The following values of the surface energy and mean nearest-neighbour distance refer to 10 films that contain oxygen and were obtained from SevenNet-0 calculations performed with SevenNet 0.13.0.

```
crystal,crystal structure,film,surface energy (J/m²),mean nearest-neighbour distance (Å)
Y2Si2O7(110),C2/m,16.3 Å,0.985,1.7525
ZrSiO4(100),I-4m2,7.5 Å,0.426,1.8148
Cd2As2O7(110),C2/m,16.4 Å,0.391,1.8154
Cu2O(111),Pn-3m,5.0 Å,0.726,1.8471
InCuO2(11-20),R-3m,5.0 Å,0.760,1.8993
IrO2(001),rutile,6.4 Å,1.514,1.9004
MgZn3O4(010),Cm,6.6 Å,0.998,1.9277
PtRhO4(010),Cmmm,9.6 Å,0.776,1.9696
ZrHf3O8(010),Immm,3.4 Å,1.776,2.0557
SrCa4O5(010),C2/m,6.8 Å,1.186,2.2500
```

The surface energy and the mean nearest-neighbour distance tend to increase together: where the surface energy is higher, the mean nearest-neighbour distance is mostly larger too. The tendency does not hold for Y2Si2O7(110) and Cu2O(111). With a surface energy of 0.985 J/m², Y2Si2O7(110) exceeds Cu2O(111) (0.726 J/m²) in this respect, but its mean nearest-neighbour distance of 1.7525 Å is smaller than that of Cu2O(111), which is 1.8471 Å.